### Crystals that contain yttrium: mean nearest-neighbour distance, band gap and density of states near the Fermi level

For 14 crystals that contain yttrium we calculated the mean nearest-neighbour distance, band gap and density of states near the Fermi level with TPSS in VASP, and the table collects those values. Unlike the other values, the mean atomic mass doesn't come from a calculation. The formula fixes it.

| crystal | structure | mean nearest-neighbour distance (Å) | band gap (eV) | DOS within 0.2 eV of the Fermi level (states/eV per atom) | mean atomic mass (u) |
|---|---|---|---|---|---|
| YBi | rock salt | 3.154 | 0.0 | 0.15 | 148.94 |
| YP | rock salt | 2.836 | 0.0 | 0.10 | 59.94 |
| YS | rock salt | 2.761 | 0.0 | 0.45 | 60.48 |
| YRh | CsCl type | 2.954 | 0.0 | 0.53 | 95.91 |
| YMg | CsCl type | 3.280 | 0.0 | 1.27 | 56.61 |
| YSb | rock salt | 3.096 | 0.0 | 0.14 | 105.33 |
| YAs | rock salt | 2.909 | 0.0 | 0.11 | 81.91 |
| YCu | CsCl type | 2.986 | 0.0 | 0.58 | 76.23 |
| CaYPS | P4/mmm | 2.836 | 0.0 | 0.02 | 48.00 |
| YIr | CsCl type | 2.955 | 0.0 | 0.52 | 140.56 |
| YC6 | Pm-3m | 1.545 | 0.0 | 0.30 | 23.00 |
| YO | rock salt | 2.399 | 0.0 | 0.40 | 52.45 |
| YB6 | Pm-3m | 1.822 | 0.0 | 0.12 | 21.97 |
| YSe | rock salt | 2.879 | 0.0 | 0.50 | 83.94 |

A crystal with a larger mean nearest-neighbour distance here usually also has a higher mean atomic mass, though it isn't a strict rule. Against the trend, YMg has a larger mean nearest-neighbour distance than YRh, 3.280 Å against 2.954 Å, and a mean atomic mass that is lower, 56.61 u against 95.91 u. Compare YCu and YIr. Their mean nearest-neighbour distance is nearly the same, 2.986 Å and 2.955 Å, but their mean atomic mass differs clearly, 76.23 u against 140.56 u. The mean nearest-neighbour distance spans from 1.545 Å for YC6 up to 3.280 Å for YMg. Take YO 2.399 Å, YS 2.761 Å, YSe 2.879 Å. Only one element changes, down the group, and the mean nearest-neighbour distance climbs step by step.